### Mean nearest-neighbour distance and bulk modulus of crystals of four elements

This table covers 9 crystals of four elements. It shows the mean nearest-neighbour distance and bulk modulus of each. The values were computed with LDA, using the unnamed plane-wave code.

| crystal | mean nearest-neighbour distance (Å) | bulk modulus (GPa) |
|---|---|---|
| Li3PSe3S (Cm) | 2.231 | 33.55 |
| Y2ScInN4 (R-3m) | 2.318 | 193.62 |
| TiTaNbC3 (P3m1) | 2.176 | 321.85 |
| CoNiPd2Ge4 (Pm) | 2.371 | 165.60 |
| YSc2AlO6 (R3) | 1.979 | 195.58 |
| ZrHfAs3Se (P4mm) | 2.740 | 128.02 |
| HfSiGe2O8 (Cmm2) | 1.836 | 256.60 |
| Sr2TiNbO6 (P4/mmm) | 2.116 | 200.70 |
| Ge2SnPbSe4 (P4/mmm) | 2.888 | 62.64 |

- Crystals with a larger mean nearest-neighbour distance mostly have a lower bulk modulus. This is a tendency, not a strict rule.
- An exception: TiTaNbC3 has a mean nearest-neighbour distance of 2.176 Å, above the 1.979 Å of YSc2AlO6. Its bulk modulus, 321.85 GPa, is higher than the 195.58 GPa of YSc2AlO6.
- Consider the 3 crystals that contain selenium. On average their bulk modulus is 74.74 GPa. The other crystals average 222.33 GPa.